**Elastic constant C33, bulk modulus, transverse speed of sound and mean nearest-neighbour distance for a set of crystals that contain silver**

The following table collects calculated values of the elastic constant C33, bulk modulus, transverse speed of sound and mean nearest-neighbour distance for 11 crystals that contain silver. Each value was obtained with PET-OMat-S, as implemented in UPET.

```json
[
  {"crystal": "AgPN2 (I-42d)", "C33 (GPa)": 243.4, "bulk modulus (GPa)": 174, "transverse speed of sound (km/s)": 3.7, "mean nearest-neighbour distance (Å)": 1.85},
  {"crystal": "TiAgIr2 (P4/mmm)", "C33 (GPa)": 303.8, "bulk modulus (GPa)": 216, "transverse speed of sound (km/s)": 2.7, "mean nearest-neighbour distance (Å)": 2.76},
  {"crystal": "Ni2AgRh (P3m1)", "C33 (GPa)": 266.6, "bulk modulus (GPa)": 164, "transverse speed of sound (km/s)": 2.4, "mean nearest-neighbour distance (Å)": 2.54},
  {"crystal": "Co2AgIr (P3m1)", "C33 (GPa)": 272.0, "bulk modulus (GPa)": 177, "transverse speed of sound (km/s)": 2.4, "mean nearest-neighbour distance (Å)": 2.53},
  {"crystal": "BeAg2SnS4 (I-4)", "C33 (GPa)": 72.3, "bulk modulus (GPa)": 60, "transverse speed of sound (km/s)": 2.1, "mean nearest-neighbour distance (Å)": 2.28},
  {"crystal": "AgW4 (I4/mmm)", "C33 (GPa)": 220.8, "bulk modulus (GPa)": 214, "transverse speed of sound (km/s)": 2.1, "mean nearest-neighbour distance (Å)": 2.73},
  {"crystal": "Co5NiAg6 (P3m1)", "C33 (GPa)": 194.4, "bulk modulus (GPa)": 124, "transverse speed of sound (km/s)": 2.1, "mean nearest-neighbour distance (Å)": 2.61},
  {"crystal": "CoCuAg2 (R3m)", "C33 (GPa)": 179.6, "bulk modulus (GPa)": 116, "transverse speed of sound (km/s)": 1.9, "mean nearest-neighbour distance (Å)": 2.63},
  {"crystal": "Ag4TeS5 (I4/m)", "C33 (GPa)": 130.7, "bulk modulus (GPa)": 58, "transverse speed of sound (km/s)": 1.7, "mean nearest-neighbour distance (Å)": 2.60},
  {"crystal": "In2NiAgAu (P3m1)", "C33 (GPa)": 151.9, "bulk modulus (GPa)": 85, "transverse speed of sound (km/s)": 1.4, "mean nearest-neighbour distance (Å)": 2.71},
  {"crystal": "AlAgTe2 (P-3m1)", "C33 (GPa)": 74.7, "bulk modulus (GPa)": 54, "transverse speed of sound (km/s)": 1.0, "mean nearest-neighbour distance (Å)": 2.90}
]
```

A higher bulk modulus usually goes together with a higher transverse speed of sound in this table. The tendency does not hold for AgW4 and Ni2AgRh. Of the two, AgW4 has the higher bulk modulus, at 214 GPa compared with 164 GPa. Its transverse speed of sound, however, is lower: 2.1 km/s compared with 2.4 km/s. CoCuAg2 and BeAg2SnS4 likewise do not follow the tendency. With 116 GPa, CoCuAg2 has a higher bulk modulus than BeAg2SnS4, which reaches 60 GPa. The transverse speed of sound of CoCuAg2 is nonetheless lower, at 1.9 km/s against 2.1 km/s.